### Results for films that contain gallium: band gap and ionisation energy

Using GPAW 26.7.0 with PBE+D3(BJ), I calculated the band gap and ionisation energy of 12 films that contain gallium, as listed below. I used structures that had been relaxed beforehand with PBEsol.

| crystal | crystal structure | film | band gap (eV) | ionisation energy (eV) |
|---|---|---|---|---|
| Ga2AsN(11-20) | R3m | 3.6 Å | 0.641 | 4.561 |
| Ga2O3(100) | C2/m | 6.0 Å | 2.237 | 7.173 |
| GaIn2AsN2(11-20) | P3m1 | 3.6 Å | 1.597 | 5.139 |
| GaAlP2(11-20) | P3m1 | 5.8 Å | 1.159 | 5.640 |
| GaSb(10-10) | wurtzite | 14.9 Å | 0.442 | 4.412 |
| GaInBiSb(11-20) | R3m | 9.1 Å | 0.454 | 4.332 |
| GaInP2(11-20) | R3m | 6.0 Å | 0.535 | 5.244 |
| GaAlN2(11-20) | P3m1 | 7.9 Å | 2.219 | 5.700 |
| Al3GaO6(11-20) | R-3 | 9.7 Å | 3.102 | 7.394 |
| AlGaSbP(11-20) | P3m1 | 6.1 Å | 0.434 | 5.031 |
| LiGaS2(10-10) | P-3m1 | 15.3 Å | 1.459 | 6.245 |
| AlGa2P2N(11-20) | P3m1 | 3.6 Å | 2.249 | 5.788 |

There was a general tendency for a larger band gap to go with a higher ionisation energy. GaIn2AsN2(11-20) and GaAlP2(11-20) did not fit this. The band gap of GaIn2AsN2(11-20) was larger (1.597 eV against 1.159 eV), but its ionisation energy was lower, 5.139 eV against 5.640 eV.